What follows are calculated formation energy, elastic constant C44 and shear modulus for 15 crystals that contain silicon. I did the calculations in UPET 0.3.1 at the PET-OMAD-S level.

| crystal | formation energy (eV/atom) | C44 (GPa) | shear modulus (GPa) |
|---|---|---|---|
| CdAg2SiSe4 (I-42m) | -0.3151 | 20.65 | 15.3 |
| SiSnPb2 (P3m1) | 0.3299 | 14.94 | 16.9 |
| Zn2SiSnSb4 (I-4) | 0.0165 | 33.90 | 25.4 |
| Si7Ge3Sn4 (R3m) | 0.1162 | 19.94 | 25.6 |
| SiSn (wurtzite) | 0.1411 | 26.56 | 29.3 |
| CaMgSi (P4/nmm) | -0.4398 | 37.28 | 37.8 |
| Al4SiC2 (R-3m) | 0.0244 | 71.52 | 57.0 |
| Ru3Si2 (P-3m1) | -0.3561 | 63.24 | 68.3 |
| HfTa2Si3C6 (P3m1) | -0.0059 | 39.92 | 72.7 |
| RuMoSi (half-Heusler) | -0.2126 | 90.28 | 75.3 |
| MgSiN2 (P3m1) | -0.9557 | 64.63 | 85.7 |
| Ru4Si3Sn (R3) | -0.4770 | 87.79 | 86.5 |
| SiC (P-6m2) | -0.0985 | 81.21 | 135.7 |
| Si4SnC5 (R3m) | 0.0454 | 118.87 | 143.9 |
| SiC (rock salt) | 0.3859 | 352.39 | 283.3 |

I get the highest shear modulus for SiC (rock salt) (283.3 GPa) and the lowest shear modulus for CdAg2SiSe4 (15.3 GPa). As far as I can see, shear modulus and elastic constant C44 tend to rise together here. An exception I noticed is HfTa2Si3C6: its shear modulus of 72.7 GPa is above the 57.0 GPa of Al4SiC2, but its elastic constant C44, 39.92 GPa, is lower than the 71.52 GPa I get for Al4SiC2. For the 5 crystals that contain carbon I get a mean shear modulus of 138.5 GPa, against 46.6 GPa for all the others.